For 7 crystals with the cubic perovskite structure I calculated shear modulus, bulk modulus, lattice parameter a and elastic constant C11 with BLYP. The runs were done in SIESTA, and the results are in the table.

| crystal | shear modulus (GPa) | bulk modulus (GPa) | a (Å) | C11 (GPa) |
|---|---|---|---|---|
| KTaO3 | 119.68 | 176.83 | 4.06 | 391.97 |
| NaTaO3 | 110.02 | 188.00 | 4.01 | 422.40 |
| SrTiO3 | 107.80 | 165.63 | 3.98 | 305.00 |
| CaTiO3 | 102.09 | 171.33 | 3.92 | 314.81 |
| BaTiO3 | 98.24 | 147.91 | 4.07 | 251.01 |
| TaAgO3 | 89.97 | 196.10 | 4.03 | 389.38 |
| PbTiO3 | 88.64 | 167.83 | 4.01 | 266.08 |

Of all entries, BaTiO3 has the largest lattice parameter a, at 4.07 Å. CaTiO3 has the smallest, at 3.92 Å. I see no consistent connection between lattice parameter a and elastic constant C11 in these data. Lattice parameter a increases steadily down the group: CaTiO3 3.92 Å, SrTiO3 3.98 Å, BaTiO3 4.07 Å.